### Volume per atom, formation energy and maximum atomic spin moment computed for crystals that contain cobalt

We calculated the volume per atom, formation energy and maximum atomic spin moment of 15 crystals that contain cobalt with PBE+U, using VASP 6.6.1. The results are listed below. Mean atomic masses need no calculation of the kind above. They are read off the chemical formula.

```
crystal              volume per atom (Å³)  mean atomic mass (u)  formation energy (eV/atom)  max. spin moment of an atom (μB)
Li3MnCo3O8 (R-3m)                    8.93                    25                      -1.786                              3.08
Li4V3Co3O12 (F222)                   9.61                    25                      -2.025                              2.60
Li3Co4BiO8 (C2/m)                   10.17                    37                      -1.584                              2.71
Li4In3CoO8 (C2/m)                   10.76                    35                      -1.954                              0.00
MnCr8Co3O16 (P-4m2)                 10.96                    32                      -2.183                              4.55
TiCoSbO6 (P4_2nm)                   11.04                    36                      -2.224                              3.10
SrCo2B2O6 (I-42m)                   13.15                    29                      -2.405                              2.70
Sr3Nb2CoO9 (C2)                     13.36                    43                      -3.035                              2.73
Ta2CoPb3O9 (Cmm2)                   13.80                    79                      -2.322                              2.68
EuMg2Co9 (P6_3/mmc)                 13.81                    61                       0.048                              6.69
Na2LuCoF7 (Imma)                    14.48                    38                      -3.369                              2.78
Ba4CoRuO8 (Cmmm)                    15.79                    60                      -2.463                              3.03
Gd2Zn9Co3 (Cmcm)                    15.99                    77                      -0.165                              6.95
K6Co2O5 (P4_2/mnm)                  20.38                    33                      -1.435                              2.52
Cs3Rb3CoO4 (P6_3mc)                 25.23                    71                      -1.163                              2.62
```

There is a tendency for the mean atomic mass to be higher when the volume per atom is larger. K6Co2O5 and Sr3Nb2CoO9 run counter to this tendency. The volume per atom of K6Co2O5 (20.38 Å³) exceeds that of Sr3Nb2CoO9 (13.36 Å³), whereas the mean atomic mass of K6Co2O5 (33 u) is lower than that of Sr3Nb2CoO9 (43 u). Likewise, the mean atomic mass of SrCo2B2O6 is lower than that of Li3Co4BiO8 (29 u against 37 u), even though SrCo2B2O6 has the larger volume per atom, 13.15 Å³ against 10.17 Å³. The volume per atom is largest for Cs3Rb3CoO4, at 25.23 Å³, and smallest for Li3MnCo3O8, at 8.93 Å³. For the 4 entries that contain lithium, the mean volume per atom comes to 9.87 Å³. The other entries average 15.27 Å³.